## Table of band gaps for crystals of space group Cm

VASP 6.6.1 calculations with PBE supplied the band gaps of the 12 crystals of space group Cm tabulated below. The column of mean atomic masses is taken from the formulas and not from the calculations.

| crystal | band gap (eV) | mean atomic mass (u) |
|---|---|---|
| SiC7 | 1.15 | 14.02 |
| Si7Ge | 0.62 | 33.65 |
| InCuO | 0.00 | 64.79 |
| TaRh3N4 | 0.00 | 68.21 |
| AgCl | 0.82 | 71.66 |
| CdS | 0.91 | 72.23 |
| Cd2S | 0.25 | 85.63 |
| Sn2PbS3 | 0.05 | 90.13 |
| Zn5Ag2SiTe8 | 0.00 | 99.47 |
| NiPdIrWMo | 0.00 | 127.42 |
| CsI | 3.90 | 129.91 |
| Ta3N | 0.00 | 139.21 |

NiPdIrWMo and CsI have nearly the same mean atomic mass, 127.42 u and 129.91 u, but clearly different band gaps, 0.00 eV and 3.90 eV. Sorting the table by mean atomic mass does not bring the band gaps into any clear order.